For this entry we calculated the effective hole mass and volume per atom of 7 crystals that contain hafnium, using PBEsol as implemented in Quantum ESPRESSO 7.5.

\begin{tabular}{lrr}
\hline
crystal & hole mass (mₑ) & volume per atom (Å³) \\
\hline
HfSnS4 (I-4) & 1.0 & 27.897 \\
KLaHf2S6 (P4/mmm) & 0.7 & 23.668 \\
ZrHfSe2O2 (Pmm2) & 0.4 & 19.610 \\
Sr2ZrHfO6 (R3m) & 1.3 & 14.004 \\
Zr2HfTiO8 (I-4) & 1.6 & 10.856 \\
HfZn2SiO6 (R3) & 1.3 & 10.127 \\
HfSi3O8 (C2/m) & 1.5 & 8.906 \\
\hline
\end{tabular}

There is a rough trend in the table: a larger volume per atom mostly comes with a smaller effective hole mass. For HfSnS4 and ZrHfSe2O2 the rule breaks down. The volume per atom is 27.897 Å³ for HfSnS4 and 19.610 Å³ for ZrHfSe2O2, while the effective hole mass is 1.0 mₑ for HfSnS4 and 0.4 mₑ for ZrHfSe2O2, so the effective hole mass of HfSnS4 is larger. No crystal in the table has a volume per atom above that of HfSnS4 (27.897 Å³) or below that of HfSi3O8 (8.906 Å³).